The table below collects the calculated net spin moment per atom, mean nearest-neighbour distance and density of 8 crystals of space group P6_3/mmc, obtained with r2SCAN in the unnamed plane-wave code.

```
crystal,net moment per atom (μB),mean nearest-neighbour distance (Å),density (g/cm³)
CsCoCl3,0.60,2.6864,3.62
CsNiCl3,0.40,2.6520,3.68
BaVS3,0.20,2.5703,4.21
CsVBr3,0.60,2.8836,4.31
CsVI3,0.60,3.1160,4.62
Ba2Mn2Bi2O,1.42,2.5931,6.65
Ni,0.74,2.4583,9.24
ThMn2,2.12,2.8833,9.32
```

Of the crystals listed, ThMn2 has the largest net spin moment per atom, 2.12 μB, and BaVS3 the smallest, 0.20 μB. Crystals with a higher density mostly have a larger net spin moment per atom as well. For BaVS3, the density of 4.21 g/cm³ exceeds the 3.62 g/cm³ of CsCoCl3, yet its net spin moment per atom is smaller, 0.20 μB against 0.60 μB, contrary to the trend. The 3 crystals that contain vanadium have a mean net spin moment per atom of 0.47 μB, the others one of 1.06 μB.